For 9 crystals that contain ruthenium we list here the Young's modulus and transverse speed of sound, which were obtained from calculations with AM05, carried out in VASP. The column of mean atomic masses is derived from the formulae and does not depend on the calculations.

```
crystal  structure  Young's modulus (GPa)  transverse speed of sound (km/s)  mean atomic mass (u)
HfRu     CsCl type                    276                               2.8                139.78
FeRu2Pb    Heusler                    208                               2.5                116.30
ZrRu     CsCl type                    228                               3.0                 96.15
FeRu2Sn    Heusler                    258                               3.0                 94.17
RuGe     CsCl type                    233                               2.8                 86.85
AlRu2Ge     P4/mmm                    300                               3.5                 75.44
TiRu     CsCl type                    305                               3.7                 74.47
ScRu     CsCl type                    153                               2.7                 73.01
Al2NiRu     P4/mmm                    280                               4.0                 53.43
```

Of the crystals listed, Al2NiRu has the highest transverse speed of sound, 4.0 km/s, and FeRu2Pb the lowest, at 2.5 km/s. A tendency can be seen between the two properties, in that a higher Young's modulus usually comes with a higher transverse speed of sound. The tendency does not hold everywhere. Compared with ZrRu, HfRu has the higher Young's modulus (276 GPa against 228 GPa) but a transverse speed of sound that is lower, 2.8 km/s against 3.0 km/s. With respect to Young's modulus, HfRu and Al2NiRu are almost alike, at 276 GPa and 280 GPa, yet the transverse speed of sound is 2.8 km/s for the one and 4.0 km/s for the other.